## Table of crystals that contain germanium with net spin moment per atom and degree of spin polarisation near the Fermi level

Here are 10 crystals that contain germanium with their net spin moment per atom and degree of spin polarisation near the Fermi level. These values come from r2SCAN calculations run in VASP. The crystal structures were relaxed beforehand with PBEsol, not with the method used for these values. Keep in mind that the mean atomic mass comes from the formula, not from the calculations.

```
crystal             net moment per atom (μB)  degree of spin polarisation (%)  mean atomic mass (u)
Hf3Co3Si2Ge (P-6)                       0.12                               13                  93.5
CoPt5Si2Ge (Pm)                         0.13                               48                 129.2
Gd2SiGe (Amm2)                          3.75                               19                 103.8
CoNiGe (P3m1)                           0.34                               14                  63.4
TaCo6SiGe (P-6)                         0.55                               61                  70.6
LaCoCuGe2 (I-4m2)                       0.34                               21                  81.3
Mn3GeC (Pm-3m)                          1.54                               30                  49.9
MnFe6Ge (P4/mmm)                        2.13                               14                  57.8
Mn2CoNiGe2 (P-6m2)                      1.28                               30                  62.1
ErAl2Ge2 (P-3m1)                        0.50                               82                  73.3
```

In this table I can't see any clear relation between degree of spin polarisation near the Fermi level and net spin moment per atom.